Calculated mean nearest-neighbour distance and density of crystals of space group R3m that contain fluorine

Below are 6 crystals of space group R3m that contain fluorine with their mean nearest-neighbour distance and density, calculated with PBE+D3(BJ) using VASP 6.6.1. No calculation was needed for the mean atomic mass. It is fixed by each formula.

| crystal | mean nearest-neighbour distance (Å) | mean atomic mass (u) | density (g/cm³) |
|---|---|---|---|
| InAgNF | 2.34 | 64 | 7.20 |
| InAuNF | 2.31 | 86 | 9.31 |
| InCuNF | 2.26 | 53 | 6.76 |
| YAuH2F2 | 2.07 | 54 | 5.86 |
| LiLaH2F2 | 2.06 | 31 | 4.29 |
| LiPNF | 1.78 | 18 | 2.66 |

The range of mean nearest-neighbour distance runs from 1.78 Å for LiPNF up to 2.34 Å for InAgNF. There is a clear tendency here. Where the density is higher, the mean nearest-neighbour distance is usually larger too.

InAuNF and InAgNF are an exception. InAuNF has a higher density than InAgNF (9.31 g/cm³ and 7.20 g/cm³), but a smaller mean nearest-neighbour distance (2.31 Å and 2.34 Å). Swapping one element for the next one down its group does not move the mean nearest-neighbour distance the same way each time: InCuNF 2.26 Å, InAgNF 2.34 Å, InAuNF 2.31 Å.